**Formation energy and effective hole mass for a set of crystals of space group R3m**

For each of 7 crystals of space group R3m the table gives formation energy and effective hole mass from AM05 calculations run in VASP.

\begin{tabular}{lrr}
\hline
crystal & formation energy (eV/atom) & hole mass (mₑ) \\
\hline
ZrSiC2 & 0.054 & 0.787 \\
Ga3In2P5 & -0.297 & 0.215 \\
CuAgCl2 & -0.324 & 0.808 \\
Al4CdAs4Te & -0.345 & 0.326 \\
Al4CdAs4S & -0.449 & 0.282 \\
VCu3Se3S & -0.499 & 0.562 \\
VCu3SeS3 & -0.552 & 0.656 \\
\hline
\end{tabular}

- A plot of effective hole mass against formation energy for these crystals would show scatter rather than a trend.
- Crystals that contain copper (3 in the table) average 0.675 mₑ in effective hole mass, while the others average 0.403 mₑ.
- No crystal in the table exceeds CuAgCl2 in effective hole mass (0.808 mₑ), and none falls below Ga3In2P5 (0.215 mₑ).